Here are substitution energy, change in volume per atom and distance to the site's neighbours for 9 arsenic-doped crystals that contain sulfur. All values come from PET-OMat-S calculations run in UPET.

```json
[
  {"crystal": "Cu3SbS4", "crystal structure": "I-42m", "defect": "As-doped, cell of 32 atoms", "substitution energy (eV)": 0.22, "change in volume (%)": -1.54, "mean distance to neighbours (Å)": 2.336},
  {"crystal": "Mg2Zn3SnSe3S3", "crystal structure": "P31m", "defect": "As-doped, cell of 36 atoms", "substitution energy (eV)": 1.26, "change in volume (%)": -2.15, "mean distance to neighbours (Å)": 2.536},
  {"crystal": "Pb4TeSeS2", "crystal structure": "R3m", "defect": "As-doped, cell of 32 atoms", "substitution energy (eV)": 1.42, "change in volume (%)": -0.53, "mean distance to neighbours (Å)": 3.012},
  {"crystal": "Zn5HgSe3S3", "crystal structure": "P3m1", "defect": "As-doped, cell of 36 atoms", "substitution energy (eV)": 1.43, "change in volume (%)": 0.88, "mean distance to neighbours (Å)": 2.513},
  {"crystal": "Sn2SeS3", "crystal structure": "R-3m", "defect": "As-doped, cell of 24 atoms", "substitution energy (eV)": 1.46, "change in volume (%)": 1.09, "mean distance to neighbours (Å)": 2.723},
  {"crystal": "Cr2S3", "crystal structure": "R-3", "defect": "As-doped, cell of 30 atoms", "substitution energy (eV)": 1.46, "change in volume (%)": -0.09, "mean distance to neighbours (Å)": 2.478},
  {"crystal": "ScIn3S6", "crystal structure": "R3", "defect": "As-doped, cell of 30 atoms", "substitution energy (eV)": 1.98, "change in volume (%)": 1.38, "mean distance to neighbours (Å)": 2.722},
  {"crystal": "CaS", "crystal structure": "R-3m", "defect": "As-doped, +1.2% biaxial strain in the (111) plane, cell of 32 atoms", "substitution energy (eV)": 3.03, "change in volume (%)": 0.74, "mean distance to neighbours (Å)": 2.887},
  {"crystal": "Mg3SeS2", "crystal structure": "P3m1", "defect": "As-doped, cell of 24 atoms", "substitution energy (eV)": 3.17, "change in volume (%)": 2.18, "mean distance to neighbours (Å)": 2.586}
]
```

The change in volume per atom runs from -2.15 % for As-doped Mg2Zn3SnSe3S3 up to 2.18 % for As-doped Mg3SeS2. Change in volume per atom and substitution energy tend to go up together here: where the change in volume per atom is larger, the substitution energy is mostly higher as well. Compare As-doped Sn2SeS3 with As-doped CaS: change in volume per atom is 1.09 % and 0.74 %, substitution energy is 1.46 eV and 3.03 eV. So As-doped Sn2SeS3 has the larger change in volume per atom but the lower substitution energy.

The defects are neutral, and their energies are for atoms exchanged with the pure elements.